**Volume per atom, density and density of states near the Fermi level of crystals of space group Pm**

Here are calculated values for 14 crystals of space group Pm, covering volume per atom, density and density of states near the Fermi level, obtained with r2SCAN using the unnamed code. Unlike the other columns, the mean atomic mass is simply worked out from the formula.

```
crystal        volume per atom (Å³)  mean atomic mass (u)  density (g/cm³)  DOS within 0.2 eV of the Fermi level (states/eV per atom)
PdIrSiGe                     15.172                  99.8           10.927                                                       0.18
PdIr3Si2Ge2                  15.052                 110.6           12.197                                                       0.25
Pt3RuSiGe3                   15.664                 116.5           12.354                                                       0.18
NiCu2PtSi4                   13.468                  61.7            7.601                                                       0.31
Nb3Ir3Si2GeSn                17.316                 110.3           10.576                                                       0.58
TiCo3Ru3Mo                   12.644                  78.0           10.241                                                       1.06
Nb3Ni3Si2GeSn                15.624                  70.2            7.464                                                       0.53
Ni3PtSi2Ge2                  13.418                  71.6            8.857                                                       0.30
Ag5AuSn2                     18.842                 121.7           10.727                                                       0.26
CoPd3Si2Ge2                  14.563                  72.5            8.261                                                       0.28
Ti2PtMoSi4                   14.901                  62.4            6.952                                                       0.39
TiTa2CN2                     11.309                  75.0           11.008                                                       0.34
NiAg5Sn2                     17.712                 104.4            9.790                                                       0.36
In4Ag3Sb                     23.890                 113.1            7.860                                                       0.34
```

There is a general tendency for the mean atomic mass to be higher where the volume per atom is larger, with some exceptions. One pair that goes against the trend is Nb3Ni3Si2GeSn and TiCo3Ru3Mo. The volume per atom is 15.624 Å³ for Nb3Ni3Si2GeSn and 12.644 Å³ for TiCo3Ru3Mo, while the mean atomic mass is 70.2 u and 78.0 u, so the mean atomic mass of Nb3Ni3Si2GeSn is lower despite its larger volume per atom.